Notes on crystals of space group R3m: density and volume per atom

This table gives the density and volume per atom of 17 crystals of space group R3m. The values are results of calculations with LDA in SIESTA. The mean atomic mass in the table was not computed. It is fixed by the chemical formula.

```
crystal    mean atomic mass (u)  density (g/cm³)  volume per atom (Å³)
Si3C2                     21.66            3.077                  11.7
Si7Ge                     33.65            2.756                  20.3
CdSiN2                    42.13            5.890                  11.9
TiMoN2                    42.96            6.171                  11.6
Ga2PN                     46.11            4.989                  15.3
ScInN2                    46.95            5.355                  14.6
MgGeSeC                   46.98            4.051                  19.3
GaInCdO4                  51.56            6.822                  12.6
ZrSi4Ge5                  56.67            4.188                  22.5
Si3Ge2Sn5                 82.31            5.011                  27.3
NbTeS                     84.19            6.342                  22.0
AlInSbAs                  84.62            4.978                  28.2
In2SbP                    95.59            5.394                  29.4
Cd2PI                     95.67            5.392                  29.5
Ga2Ge2Te5                102.52            6.595                  25.8
CdHgTeS                  118.16            6.824                  28.8
GeBi2Te4                 143.00            7.587                  31.3
```

A trend is visible. Crystals with a higher mean atomic mass mostly show a larger volume per atom. GaInCdO4 is an exception. Its mean atomic mass is higher than that of Si7Ge (51.56 u against 33.65 u). Yet its volume per atom, 12.6 Å³, is smaller than that of Si7Ge, 20.3 Å³. Ga2Ge2Te5 and AlInSbAs also run against the tendency. With 102.52 u, the mean atomic mass of Ga2Ge2Te5 is higher than the 84.62 u of AlInSbAs. The volume per atom of Ga2Ge2Te5, at 25.8 Å³, is smaller than that of AlInSbAs, at 28.2 Å³. The mean volume per atom is 13.3 Å³ among the 4 crystals that contain nitrogen. It is 23.7 Å³ among all other entries. Of all entries, GeBi2Te4 has the largest volume per atom (31.3 Å³). At the other end stands TiMoN2, with 11.6 Å³.